**Table of density of states near the Fermi level and work function for films with (311) faces**

HSE06 calculations in the unnamed plane-wave code give the density of states near the Fermi level and work function shown below for 7 films with (311) faces. These calculations use structures relaxed with r2SCAN.

| crystal | crystal structure | film | DOS within 0.2 eV of the Fermi level (states/eV per atom) | work function (eV) |
|---|---|---|---|---|
| VIr3(311) | Cu3Au type | 5.7 Å | 0.8 | 4.73 |
| Al2Pt(311) | antifluorite | 3.6 Å | 0.6 | 4.24 |
| InPt3(311) | Cu3Au type | 7.2 Å | 0.5 | 4.90 |
| Ni3Si(311) | Cu3Au type | 6.3 Å | 0.4 | 4.70 |
| Ni3Ge(311) | Cu3Au type | 4.3 Å | 0.4 | 4.71 |
| GaFe3(311) | Cu3Au type | 5.4 Å | 0.3 | 4.11 |
| Fe3Pt(311) | Cu3Au type | 5.5 Å | 0.3 | 4.17 |

Although VIr3(311) and Ni3Ge(311) nearly match in work function (4.73 eV against 4.71 eV), their densities of states near the Fermi level are clearly apart, 0.8 states/eV per atom against 0.4 states/eV per atom. Broadly, a crystal with a larger work function also has a higher density of states near the Fermi level. One case against the tendency is Ni3Ge(311) versus Al2Pt(311): work function 4.71 eV against 4.24 eV, but density of states near the Fermi level 0.4 states/eV per atom against 0.6 states/eV per atom, so the density of states near the Fermi level of Ni3Ge(311) is lower.